Crystals of three elements, density and mean nearest-neighbour distance

Calculated density and mean nearest-neighbour distance of 13 crystals of three elements are given below. Method: r2SCAN. Program: VASP. Mean atomic mass is fixed by the formula and is not a calculated quantity.

| crystal | structure | mean atomic mass (u) | density (g/cm³) | mean nearest-neighbour distance (Å) |
|---|---|---|---|---|
| HfNiGe | Pnma | 103.27 | 11.4 | 2.502 |
| WSiGe | Ibam | 94.85 | 11.1 | 2.615 |
| RbTa2O5 | Cmmm | 65.92 | 8.6 | 2.109 |
| Hg3SeS2 | Cm | 124.14 | 7.5 | 2.589 |
| GeSn5N8 | F-43m | 55.59 | 7.3 | 2.056 |
| Ni2BC | Amm2 | 35.05 | 7.3 | 1.804 |
| LaFe2P2 | I4/mmm | 62.51 | 6.6 | 2.376 |
| CrMoP2 | P-6m2 | 52.47 | 6.5 | 2.371 |
| HfTiSi4 | F222 | 56.45 | 6.2 | 2.583 |
| LaNbO4 | I4_1/a | 49.30 | 5.8 | 1.974 |
| ZnCd3Se4 | Pmc2_1 | 89.81 | 5.5 | 2.554 |
| B7Sb2N5 | I-4m2 | 27.80 | 4.9 | 1.725 |
| CaIn2Si2 | P4mm | 65.18 | 3.9 | 2.786 |

In most cases, the higher the mean atomic mass, the larger the mean nearest-neighbour distance. Against the tendency: mean atomic mass 103.27 u for HfNiGe and 65.18 u for CaIn2Si2, mean nearest-neighbour distance 2.502 Å and 2.786 Å. The mean nearest-neighbour distance of HfNiGe is thus smaller despite its higher mean atomic mass. Mean nearest-neighbour distance ranges from 1.725 Å for B7Sb2N5 to 2.786 Å for CaIn2Si2.